Calculations with PET-OMAD-S in UPET 0.3.1 provided the linear thermal expansion coefficient at 300 K, density and transverse speed of sound for the 6 crystals of space group Pm-3m that contain sulfur in the following table.

```
crystal  linear thermal expansion at 300 K (×10⁻⁶/K)  density (g/cm³)  transverse speed of sound (km/s)
Ba4TeS3                                         15.8              4.6                              2.17
Ca4TeS3                                         16.0              3.2                              3.28
Sr4TeS3                                         17.0              4.1                              2.65
CaMg3S4                                         16.5              2.7                              4.28
Li8SeS3                                         26.4              2.0                              3.81
Ba4SeS3                                         14.4              4.6                              2.26
```

Where the density is higher, the linear thermal expansion coefficient at 300 K is in most cases smaller. Compared with Ca4TeS3, Sr4TeS3 has the higher density (4.1 g/cm³ against 3.2 g/cm³), but its linear thermal expansion coefficient at 300 K, 17.0 ×10⁻⁶/K, is larger than the 16.0 ×10⁻⁶/K of Ca4TeS3. Replacing one element by the next heavier member of its group does not move the linear thermal expansion coefficient at 300 K consistently one way: Ca4TeS3 16.0 ×10⁻⁶/K, Sr4TeS3 17.0 ×10⁻⁶/K, Ba4TeS3 15.8 ×10⁻⁶/K. The linear thermal expansion coefficient at 300 K ranges from 14.4 ×10⁻⁶/K for Ba4SeS3 to 26.4 ×10⁻⁶/K for Li8SeS3.